We report here the formation energy and basal-plane lattice thermal conductivity at 300 K of 6 crystals that contain cadmium, each calculated with PBEsol in VASP.

| crystal | structure | formation energy (eV/atom) | basal-plane lattice thermal conductivity at 300 K (W/(m K)) |
|---|---|---|---|
| Cd5Te2Se3 | R3m | -0.4706 | 4.4 |
| Cd3TeSe2 | I-4m2 | -0.4880 | 4.8 |
| In2CdSe4 | I-4 | -0.5349 | 3.1 |
| Cd2SeS | P3m1 | -0.5820 | 7.9 |
| MgCdSeS | P3m1 | -0.9340 | 9.4 |
| Mg3Cd2O5 | R-3m | -2.0773 | 8.7 |

Crystals with a higher formation energy tend to have a lower basal-plane lattice thermal conductivity at 300 K. Exceptions do occur. Cd5Te2Se3 has a higher formation energy than In2CdSe4 (-0.4706 eV/atom against -0.5349 eV/atom), yet its basal-plane lattice thermal conductivity at 300 K is higher (4.4 W/(m K) against 3.1 W/(m K)).